### Volume per atom, maximum atomic spin moment and band gap on the k-point mesh for crystals of space group C2/c that contain boron

This table gives the volume per atom, maximum atomic spin moment and band gap on the k-point mesh of 10 crystals of space group C2/c that contain boron. The values come from PBE+U calculations run in VASP. Zero stands for any gap under 0.1 eV.

```
crystal,volume per atom (Å³),max. spin moment of an atom (μB),gap on the k-point mesh (eV)
FeB2O4,8.4,3.76,3.71
MnB2O4,8.7,4.64,4.30
MnBO3,9.5,3.96,0.35
GdB3O6,10.2,6.84,5.32
GdBO3,11.6,6.84,4.99
Gd3B2O6F3,11.9,6.84,5.40
Eu2Re3B6,12.5,6.61,0.00
Gd2Al2Re3B4,14.3,6.92,0.00
EuPt2B2,15.5,6.68,0.00
Gd2GaOs2B2,16.4,6.94,0.00
```

A larger maximum atomic spin moment tends to go with a larger volume per atom. The rule does not hold for every pair. GdB3O6 and Eu2Re3B6 go against this tendency. GdB3O6 has the larger maximum atomic spin moment of the two (6.84 μB against 6.61 μB). Yet its volume per atom is smaller (10.2 Å³ against 12.5 Å³). GdBO3 and EuPt2B2 form one more exception. With 6.84 μB, GdBO3 has a larger maximum atomic spin moment than EuPt2B2 with 6.68 μB. Even so, GdBO3 has a smaller volume per atom, at 11.6 Å³ against 15.5 Å³. The maximum atomic spin moment is almost equal for GdBO3 (6.84 μB) and Gd2GaOs2B2 (6.94 μB). The volume per atom is 11.6 Å³ for GdBO3 and 16.4 Å³ for Gd2GaOs2B2. The largest volume per atom in the table belongs to Gd2GaOs2B2, at 16.4 Å³. The smallest belongs to FeB2O4, at 8.4 Å³. The 6 crystals that contain oxygen have a mean volume per atom of 10.1 Å³. The other crystals have a mean of 14.7 Å³.